What follows is a table of 14 germanium vacancies. The outward shift of the neighbours, defect formation energy and maximum shift of a host atom given for each were calculated in the unnamed plane-wave code with r2SCAN.

| crystal | crystal structure | defect | mean outward shift of neighbours (Å) | defect formation energy (eV) | max. shift of a host atom (Å) |
|---|---|---|---|---|---|
| Pt2SiGe | Pmc2_1 | Ge vacancy, cell of 31 atoms | -0.06 | 0.60 | 0.20 |
| LiPd2Ge | Heusler | Ge vacancy, cell of 31 atoms | 0.02 | 2.05 | 0.04 |
| SiGe6Sn5 | P31m | Ge vacancy (site 1 of 3), cell of 35 atoms | -0.21 | 2.16 | 0.44 |
| Ge7Sn | Pmn2_1 | Ge vacancy (site 6 of 7), cell of 31 atoms | -0.19 | 2.34 | 0.46 |
| Si3Ge5Sn2 | Imm2 | Ge vacancy (site 2 of 3), cell of 29 atoms | -0.48 | 2.43 | 1.81 |
| Si4GeC | P3m1 | Ge vacancy, cell of 23 atoms | -0.28 | 2.49 | 0.30 |
| IrGeP | Pmn2_1 | Ge vacancy, cell of 23 atoms | 0.04 | 2.69 | 0.32 |
| Ge15Sn | P3m1 | Ge vacancy (site 6 of 15), cell of 47 atoms | -0.32 | 2.84 | 0.33 |
| RhGe | Pnma | Ge vacancy, cell of 31 atoms | 0.01 | 3.00 | 0.10 |
| TiPdGe | P-62m | Ge vacancy (next to 3 Pd and 6 Ti), cell of 26 atoms | -0.06 | 3.01 | 0.65 |
| SiGe4 | I-4m2 | Ge vacancy (site 2 of 5), cell of 49 atoms | -0.28 | 3.57 | 0.39 |
| Ti5Ge3 | P6_3/mcm | Ge vacancy, cell of 31 atoms | -0.02 | 4.14 | 0.14 |
| GeSnO4 | P2/c | Ge vacancy, cell of 23 atoms | 0.14 | 12.07 | 0.26 |
| SiGe3O8 | P2/m | Ge vacancy (site 2 of 2), cell of 47 atoms | 0.05 | 12.42 | 0.10 |

Of all the crystals in the table, the Ge vacancy in Si3Ge5Sn2 has the largest maximum shift of a host atom, 1.81 Å, and the Ge vacancy in LiPd2Ge the smallest, 0.04 Å. The maximum shift of a host atom tends to run against the outward shift of the neighbours. Crystals whose outward shift of the neighbours is larger mostly show a smaller maximum shift of a host atom, though not in every case. Exceptions exist, and the Ge vacancy in TiPdGe and the Ge vacancy in Si4GeC provide one. Although the Ge vacancy in TiPdGe has the larger outward shift of the neighbours of the two, -0.06 Å against -0.28 Å, its maximum shift of a host atom of 0.65 Å is larger than that of the Ge vacancy in Si4GeC, 0.30 Å.

The defect energies assume neutral defects, with atoms exchanged with the pure elements.